## Crystals of space group P-4m2: lattice parameter a and density

This table covers 11 crystals of space group P-4m2. The lattice parameter a and density shown for each were calculated with Stillinger-Weber, with LAMMPS as the code.

\begin{tabular}{lrr}
\hline
crystal & a (Å) & density (g/cm³) \\
\hline
Cd3HgTe4 & 4.578 & 6.4 \\
HgCdTe2 & 4.575 & 7.0 \\
CdHg3Te4 & 4.572 & 7.5 \\
Hg2TeSe & 4.430 & 8.2 \\
HgZnTe2 & 4.425 & 7.0 \\
ZnCdTeSe & 4.279 & 5.7 \\
Cd4TeSeS2 & 4.250 & 5.4 \\
Zn4Te3Se & 4.224 & 5.6 \\
Cd3HgS4 & 4.129 & 5.6 \\
ZnCd3S4 & 4.066 & 4.7 \\
Zn4TeS3 & 3.985 & 4.6 \\
\hline
\end{tabular}

The largest lattice parameter a in the table belongs to Cd3HgTe4 (4.578 Å), and the smallest to Zn4TeS3 (3.985 Å). Broadly speaking, the crystals whose lattice parameter a is larger are also the ones whose density is higher. For Cd3HgTe4 against Hg2TeSe it works the other way: the larger lattice parameter a belongs to Cd3HgTe4 (4.578 Å against 4.430 Å), but the density of Cd3HgTe4 is lower (6.4 g/cm³ against 8.2 g/cm³). Among the 4 crystals that contain sulfur, the mean lattice parameter a comes to 4.107 Å. The other crystals reach a mean of 4.440 Å.